The table lists the densities of states near the Fermi level of 14 crystals of space group I4mm, calculated with PBE in CP2K. Before these calculations, the structures were relaxed with PBEsol, which is a different method. The mean atomic mass in the table is not a result of the calculations. It follows directly from the chemical formula.

```
crystal     DOS within 0.2 eV of the Fermi level (states/eV per atom)  mean atomic mass (u)
SrCaRuO4                                                        0.461                    42
CoNiMoSi6                                                       0.320                    42
NbWO5                                                           0.271                    51
WSiS5                                                           0.453                    53
ZrHfAl6                                                         0.276                    54
Zr2HfNb2N5                                                      0.342                    62
Hf2TiNb2C5                                                      0.274                    65
SrRhPbO4                                                        0.553                    66
TaSbS5                                                          0.432                    66
TiTa2SiC2                                                       0.269                    77
Ta2VSiC2                                                        0.390                    77
NiCuSn                                                          0.383                    80
BaIrPbO4                                                        0.458                    86
LaRhGe3                                                         0.312                    92
```

For these crystals, knowing the density of states near the Fermi level says little about the mean atomic mass. The 3 crystals that contain niobium have a mean density of states near the Fermi level of 0.296 states/eV per atom, compared with 0.392 states/eV per atom for the others.